**Effective electron mass, mean nearest-neighbour distance and minimum direct gap of crystals that contain lead**

Effective electron mass, mean nearest-neighbour distance and minimum direct gap were calculated for 12 crystals that contain lead with PBE in VASP and are collected below. The mean atomic mass needs no calculation and is given from the formula.

```
crystal	mean atomic mass (u)	electron mass (mₑ)	mean nearest-neighbour distance (Å)	minimum direct gap (eV)
Sc2TiPbO6 (R32)	44.1	1.795	1.9827	1.97
Be3PbO4 (P-62c)	37.3	1.592	1.7252	3.46
LiPbOF (P4/nmm)	62.3	0.943	2.2725	2.65
Hf2SiPbO8 (P2)	60.0	0.660	1.9282	2.00
Ca4SnPbO8 (P2/m)	43.9	0.424	2.2170	1.99
LaTaPb2O6 (Pmm2)	83.0	0.413	2.0986	2.13
HfPbO3 (Pbam)	86.7	0.343	2.1652	2.74
HgPb3Se2S2 (Cm)	130.5	0.336	2.7651	1.15
Cd3Pb2TeSe4 (Cm)	119.5	0.302	2.7469	1.15
HfZn2PbO6 (R3)	61.2	0.261	2.0365	1.42
Cd2Pb3SeS4 (R3m)	105.4	0.187	2.8766	0.86
SnPb4Te5 (I4/mmm)	158.6	0.137	3.2466	0.58
```

In most rows a larger mean nearest-neighbour distance goes with a higher mean atomic mass. Ca4SnPbO8 and HfZn2PbO6 go against the trend. Mean nearest-neighbour distance: 2.2170 Å and 2.0365 Å. Mean atomic mass: 43.9 u and 61.2 u, so the mean atomic mass of Ca4SnPbO8 is lower. SnPb4Te5 has the largest mean nearest-neighbour distance in the table, 3.2466 Å. Be3PbO4 has the smallest, 1.7252 Å.